## Calculated maximum gap near the Fermi level and substitution energy of phosphorus-doped crystals that contain germanium

Below are 9 phosphorus-doped crystals that contain germanium with their maximum gap near the Fermi level and substitution energy, all computed with PBEsol using Quantum ESPRESSO 7.5.

```
crystal	crystal structure	defect	max. gap near the Fermi level (eV)	substitution energy (eV)
Si2Ge	P-3m1	P-doped, +1% biaxial strain in the (0001) plane, cell of 24 atoms	0.21	0.316
SiGe	R-3m	P-doped, −1% biaxial strain in the (0001) plane, cell of 28 atoms	0.21	0.250
Si5Ge	C2/m	P-doped, cell of 24 atoms	0.30	0.101
Si3Ge7	Imm2	P-doped, cell of 30 atoms	0.31	0.495
SiGe2	Imm2	P-doped, cell of 30 atoms	0.36	0.489
GeO2	P4_2/mnm	P-doped, cell of 24 atoms	0.44	6.898
SiGeS4	I-4	P-doped, cell of 30 atoms	1.08	1.969
Ge2N2O	Cmc2_1	P-doped, cell of 30 atoms	1.12	4.591
GeC	zinc blende	P-doped, cell of 32 atoms	1.50	0.670
```

Averaged over the 6 crystals that contain silicon, the maximum gap near the Fermi level is 0.41 eV, against 1.02 eV for the rest. On the whole, the maximum gap near the Fermi level is larger for crystals whose substitution energy is higher. The tendency fails for P-doped GeO2 compared with P-doped GeC. Its substitution energy is higher (6.898 eV against 0.670 eV), but its maximum gap near the Fermi level is smaller (0.44 eV against 1.50 eV). Only neutral defects are considered, and the atoms removed or added are exchanged with the pure elements.